## The band gap and lattice parameter a of crystals of space group R3 that contain oxygen

Here we turn to 10 crystals of space group R3 that contain oxygen, whose band gap and lattice parameter a were calculated with SCAN. All calculations were made in VASP, and the table below sets out the results.

| crystal | band gap (eV) | a (Å) |
|---|---|---|
| Sc2AlInO6 | 4.5 | 5.2483 |
| YScAlInO6 | 4.4 | 5.3645 |
| Li2TaNbO6 | 4.4 | 5.2197 |
| Y2AlInO6 | 4.1 | 5.4469 |
| NaLiTa2O6 | 4.1 | 5.3174 |
| MgHfZnSnO6 | 3.8 | 5.2339 |
| ScAl2BiO6 | 3.3 | 5.2183 |
| Sc3BiO6 | 3.3 | 5.5134 |
| Sc2AlBiO6 | 3.2 | 5.3524 |
| Al3BiO6 | 3.1 | 5.0724 |

Between the band gap and the lattice parameter a no clear relation can be seen in this table.